This table contains 13 magnesium-doped crystals together with their substitution energy, change in volume per atom, maximum gap near the Fermi level and distance to the site's neighbours. None of the values were taken from elsewhere, since I calculated all of them with PBEsol in the unnamed plane-wave code.

```json
[
  {"crystal": "GaCuTe2", "crystal structure": "I-42d", "defect": "Mg-doped, +2% biaxial strain in the (001) plane, cell of 32 atoms", "substitution energy (eV)": -0.5, "change in volume (%)": 2.07, "max. gap near the Fermi level (eV)": 0.230, "mean distance to neighbours (Å)": 2.77},
  {"crystal": "Al2In3As5", "crystal structure": "R3m", "defect": "Mg-doped, cell of 40 atoms", "substitution energy (eV)": 0.0, "change in volume (%)": -0.52, "max. gap near the Fermi level (eV)": 0.281, "mean distance to neighbours (Å)": 2.56},
  {"crystal": "Sc5GaN6", "crystal structure": "C2/m", "defect": "Mg-doped, cell of 24 atoms", "substitution energy (eV)": 3.5, "change in volume (%)": -0.48, "max. gap near the Fermi level (eV)": 0.594, "mean distance to neighbours (Å)": 2.24},
  {"crystal": "PbTe", "crystal structure": "rock salt", "defect": "Mg-doped, cell of 32 atoms", "substitution energy (eV)": -0.7, "change in volume (%)": -1.24, "max. gap near the Fermi level (eV)": 0.636, "mean distance to neighbours (Å)": 3.07},
  {"crystal": "ZnSnP2", "crystal structure": "I-42d", "defect": "Mg-doped, cell of 40 atoms", "substitution energy (eV)": 0.8, "change in volume (%)": -0.45, "max. gap near the Fermi level (eV)": 0.812, "mean distance to neighbours (Å)": 2.51},
  {"crystal": "Sc2InN3", "crystal structure": "P-3m1", "defect": "Mg-doped, cell of 48 atoms", "substitution energy (eV)": -1.3, "change in volume (%)": -0.71, "max. gap near the Fermi level (eV)": 0.824, "mean distance to neighbours (Å)": 2.29},
  {"crystal": "Hf3N4", "crystal structure": "I-43d", "defect": "Mg-doped, cell of 56 atoms", "substitution energy (eV)": 4.4, "change in volume (%)": 0.08, "max. gap near the Fermi level (eV)": 1.117, "mean distance to neighbours (Å)": 2.35},
  {"crystal": "ZnTe", "crystal structure": "wurtzite", "defect": "Mg-doped, cell of 36 atoms", "substitution energy (eV)": -0.7, "change in volume (%)": 1.07, "max. gap near the Fermi level (eV)": 1.281, "mean distance to neighbours (Å)": 2.75},
  {"crystal": "ScInN2", "crystal structure": "R-3m", "defect": "Mg-doped, +1.6% biaxial strain in the (0001) plane, cell of 28 atoms", "substitution energy (eV)": -1.0, "change in volume (%)": -0.60, "max. gap near the Fermi level (eV)": 1.928, "mean distance to neighbours (Å)": 2.32},
  {"crystal": "TiO2", "crystal structure": "I4_1/amd", "defect": "Mg-doped, cell of 30 atoms", "substitution energy (eV)": 6.3, "change in volume (%)": 0.97, "max. gap near the Fermi level (eV)": 2.147, "mean distance to neighbours (Å)": 2.05},
  {"crystal": "GaAl3N4", "crystal structure": "Pm", "defect": "Mg-doped, cell of 32 atoms", "substitution energy (eV)": 3.3, "change in volume (%)": 1.38, "max. gap near the Fermi level (eV)": 3.342, "mean distance to neighbours (Å)": 2.04},
  {"crystal": "ZrO2", "crystal structure": "P2_1/c", "defect": "Mg-doped, cell of 24 atoms", "substitution energy (eV)": 7.6, "change in volume (%)": -0.38, "max. gap near the Fermi level (eV)": 3.429, "mean distance to neighbours (Å)": 2.19},
  {"crystal": "Ba2LaSbO6", "crystal structure": "R-3", "defect": "Mg-doped, cell of 40 atoms", "substitution energy (eV)": 4.4, "change in volume (%)": -3.14, "max. gap near the Fermi level (eV)": 3.601, "mean distance to neighbours (Å)": 2.20}
]
```

In general I found that a larger maximum gap near the Fermi level goes together with a smaller distance to the site's neighbours, but not in every case. An example that breaks the pattern is Mg-doped ZnTe compared with Mg-doped Sc5GaN6. Its maximum gap near the Fermi level (1.281 eV) is larger than that of Mg-doped Sc5GaN6 (0.594 eV), and still its distance to the site's neighbours (2.75 Å) is larger than the 2.24 Å of Mg-doped Sc5GaN6. The mean maximum gap near the Fermi level is 3.059 eV among the 3 crystals that contain oxygen and 1.105 eV among those that do not. At the top of the range for maximum gap near the Fermi level is Mg-doped Ba2LaSbO6 with 3.601 eV, and at the bottom is Mg-doped GaCuTe2 with 0.230 eV.

All defects I considered are neutral. Their energies refer to atoms exchanged with the pure elements.